# Films that contain oxygen: band gap, mean nearest-neighbour distance and electron affinity

Below are the band gap, mean nearest-neighbour distance and electron affinity of 8 films that contain oxygen. The values are results of PBEsol calculations carried out with SIESTA.

| crystal | crystal structure | film | band gap (eV) | mean nearest-neighbour distance (Å) | electron affinity (eV) |
|---|---|---|---|---|---|
| Ba2CuO3(010) | Immm | 8.2 Å | 0.58 | 2.14 | 2.21 |
| LiInO2(11-20) | R-3m | 9.5 Å | 1.44 | 2.08 | 3.90 |
| ZrO2(100) | P4_2/mnm | 7.4 Å | 3.47 | 2.02 | 3.84 |
| Na2O(111) | – | 13 Å, Na at the surface | 1.83 | 2.40 | 0.94 |
| HfO2(100) | – | 9 Å, Hf at the surface | 3.31 | 2.05 | 1.68 |
| Ta2O5(001) | C2/m | 13.8 Å | 1.95 | 1.89 | 4.33 |
| LiAlO2(11-20) | R-3m | 9.8 Å | 3.44 | 1.91 | 2.27 |
| TiO2(100) | P4_2/mnm | 11.5 Å | 2.03 | 1.88 | 5.47 |

For most crystals in the table, a larger mean nearest-neighbour distance corresponds to a smaller electron affinity. This does not hold for LiInO2(11-20) and LiAlO2(11-20): LiInO2(11-20) has the larger mean nearest-neighbour distance of the two, 2.08 Å compared with 1.91 Å, while its electron affinity of 3.90 eV is larger than the 2.27 eV of LiAlO2(11-20).

Although Ta2O5(001) and LiAlO2(11-20) are close in mean nearest-neighbour distance, at 1.89 Å and 1.91 Å, their electron affinity values of 4.33 eV and 2.27 eV are clearly different. The mean nearest-neighbour distance is largest for Na2O(111) (2.40 Å) and smallest for TiO2(100) (1.88 Å).